For 9 crystals of space group Cmm2, the table gives the transverse speed of sound, bulk modulus, mean nearest-neighbour distance and longitudinal speed of sound calculated with PBEsol in VASP.

```json
[
  {"crystal": "Li3NbTe2S2", "transverse speed of sound (km/s)": 1.336, "bulk modulus (GPa)": 10.50, "mean nearest-neighbour distance (Å)": 2.4181, "longitudinal speed of sound (km/s)": 2.4},
  {"crystal": "Zn3PbSe2S2", "transverse speed of sound (km/s)": 1.581, "bulk modulus (GPa)": 48.12, "mean nearest-neighbour distance (Å)": 2.4158, "longitudinal speed of sound (km/s)": 3.5},
  {"crystal": "ZnCd3Te2Se2", "transverse speed of sound (km/s)": 1.693, "bulk modulus (GPa)": 48.69, "mean nearest-neighbour distance (Å)": 2.5865, "longitudinal speed of sound (km/s)": 3.5},
  {"crystal": "MgCd3Se2S2", "transverse speed of sound (km/s)": 1.858, "bulk modulus (GPa)": 55.61, "mean nearest-neighbour distance (Å)": 2.5153, "longitudinal speed of sound (km/s)": 4.1},
  {"crystal": "Mg3HgSe2S2", "transverse speed of sound (km/s)": 1.963, "bulk modulus (GPa)": 53.14, "mean nearest-neighbour distance (Å)": 2.4966, "longitudinal speed of sound (km/s)": 4.2},
  {"crystal": "TiTaW2", "transverse speed of sound (km/s)": 2.223, "bulk modulus (GPa)": 225.13, "mean nearest-neighbour distance (Å)": 2.7174, "longitudinal speed of sound (km/s)": 4.6},
  {"crystal": "Mg3CdSe2S2", "transverse speed of sound (km/s)": 2.191, "bulk modulus (GPa)": 53.70, "mean nearest-neighbour distance (Å)": 2.4946, "longitudinal speed of sound (km/s)": 4.7},
  {"crystal": "Al2Ga2SbAs3", "transverse speed of sound (km/s)": 2.853, "bulk modulus (GPa)": 65.48, "mean nearest-neighbour distance (Å)": 2.4921, "longitudinal speed of sound (km/s)": 5.0},
  {"crystal": "SiGePb2O8", "transverse speed of sound (km/s)": 3.118, "bulk modulus (GPa)": 178.35, "mean nearest-neighbour distance (Å)": 1.8932, "longitudinal speed of sound (km/s)": 5.9}
]
```

The table shows a tendency for a higher transverse speed of sound to go along with a higher longitudinal speed of sound. One exception is TiTaW2: its transverse speed of sound is higher than that of Mg3CdSe2S2 (2.223 km/s against 2.191 km/s), yet its longitudinal speed of sound is lower (4.6 km/s against 4.7 km/s).